Calculated formation energy, density of states near the Fermi level and lattice parameter a of crystals of space group I4/mmm

The 14 crystals of space group I4/mmm in the table below are compared by their formation energy, density of states near the Fermi level and lattice parameter a, which were computed with VASP 6.6.1 at the r2SCAN-L level.

| crystal | formation energy (eV/atom) | DOS within 0.2 eV of the Fermi level (states/eV per atom) | a (Å) |
|---|---|---|---|
| TaVGe | −0.0942 | 0.83 | 3.799 |
| AlNi2 | −0.4398 | 0.65 | 2.812 |
| TaNbGe | −0.3007 | 0.55 | 3.840 |
| NiCu3 | 0.0168 | 0.46 | 3.603 |
| HfTaGe | −0.5451 | 0.43 | 3.866 |
| CaCu2Sn2 | −0.2694 | 0.35 | 4.401 |
| Al2Cu | −0.0843 | 0.34 | 2.757 |
| AlCu3 | −0.1781 | 0.32 | 3.636 |
| Ti3C2N | −1.3284 | 0.27 | 3.040 |
| Zr3C2N | −1.3495 | 0.22 | 3.303 |
| Hf3C2N | −1.4299 | 0.19 | 3.252 |
| La2CuO4 | −2.8487 | 0.12 | 3.998 |
| GaSe | −0.4083 | 0.12 | 3.949 |
| Lu2CuO4 | −2.8267 | 0.10 | 3.816 |

At 0.0168 eV/atom, the formation energy of NiCu3 is the highest in the table, whereas La2CuO4 has the lowest formation energy, with −2.8487 eV/atom. Crystals with a higher density of states near the Fermi level tend to have a higher formation energy as well, although this is a general tendency and not a strict rule. One exception can be seen when comparing AlNi2 with Al2Cu. Although AlNi2 has the higher density of states near the Fermi level (0.65 states/eV per atom against 0.34 states/eV per atom), its formation energy of −0.4398 eV/atom is lower than that of Al2Cu, which is −0.0843 eV/atom. For the series Ti3C2N −1.3284 eV/atom, Zr3C2N −1.3495 eV/atom, Hf3C2N −1.4299 eV/atom, in which a single element moves down its group of the periodic table, each step brings a decrease in formation energy.